This table gives band gap, ionisation energy and electron affinity for 9 films that contain mercury, all values calculated with PBE in SIESTA 5.4.2. The crystal structures were relaxed beforehand with PBEsol.

```
crystal,crystal structure,film,band gap (eV),ionisation energy (eV),electron affinity (eV)
Zn3CdHgS5(11-20),R3m,3.9 Å,2.71,6.0,3.32
ZnHgSe2(11-20),P3m1,4.1 Å,2.38,5.8,3.46
Be3HgSe2S2(11-20),R3m,5.5 Å,1.44,5.7,4.25
MgZnHgTe3(11-20),P3m1,4.5 Å,2.41,5.4,2.98
MgHgTeSe(11-20),R3m,11.1 Å,1.27,5.4,4.09
Zn2HgTe2Se(11-20),P3m1,4.3 Å,2.33,5.3,2.98
Cd3HgTe3Se(11-20),R3m,11.3 Å,1.23,5.1,3.88
HgTe(10-10),wurtzite,12.0 Å,0.70,4.9,4.19
HgPb3Te3Se(010),Amm2,18.2 Å,0.60,4.5,3.89
```

The highest ionisation energy, 6.0 eV, belongs to Zn3CdHgS5(11-20), the lowest, 4.5 eV, to HgPb3Te3Se(010). Crystals with a higher ionisation energy generally have a larger band gap. The tendency does not hold for Be3HgSe2S2(11-20) and MgZnHgTe3(11-20): the ionisation energy of Be3HgSe2S2(11-20) is higher (5.7 eV against 5.4 eV), while its band gap is smaller (1.44 eV against 2.41 eV). The 6 crystals that contain tellurium have a mean ionisation energy of 5.1 eV, the others one of 5.8 eV.